**Data set on elemental crystals: density, Poisson's ratio and transverse speed of sound**

In the table, 17 elemental crystals are listed together with their density, Poisson's ratio and transverse speed of sound, obtained from CHGNet 0.3.0 calculations performed in the chgnet package.

\begin{tabular}{lrrr}
\hline
crystal & density (g/cm³) & Poisson's ratio & transverse speed of sound (km/s) \\
\hline
Hf (fcc) & 13.239 & 0.4553 & 0.88 \\
Zr (hcp) & 6.459 & 0.4522 & 1.20 \\
Pt (R-3m) & 20.608 & 0.4477 & 1.10 \\
Pt (fcc) & 20.608 & 0.4443 & 1.15 \\
Ta (bcc) & 16.363 & 0.4340 & 1.28 \\
Ru (hcp) & 12.022 & 0.4271 & 1.94 \\
Cu (fcc) & 8.920 & 0.4142 & 1.87 \\
Pd (fcc) & 11.442 & 0.4106 & 1.64 \\
W (bcc) & 18.890 & 0.4050 & 1.68 \\
Al (P6\_3/mmc) & 2.701 & 0.4030 & 2.02 \\
Al (hcp) & 2.696 & 0.4013 & 2.09 \\
Y (fcc) & 4.484 & 0.3998 & 1.38 \\
Sc (fcc) & 3.028 & 0.3873 & 1.93 \\
Co (hcp) & 8.981 & 0.3500 & 1.94 \\
Si (R-3) & 2.516 & 0.3417 & 2.15 \\
Co (fcc) & 9.094 & 0.3318 & 2.24 \\
Si (diamond) & 2.291 & 0.2505 & 4.28 \\
\hline
\end{tabular}

The transverse speeds of sound roughly run against the densities, with the lower transverse speeds of sound found mostly among the crystals of higher density. This does not hold for Ru compared with Y. With a higher density, 12.022 g/cm³ versus 4.484 g/cm³, Ru nonetheless has a higher transverse speed of sound, 1.94 km/s versus 1.38 km/s.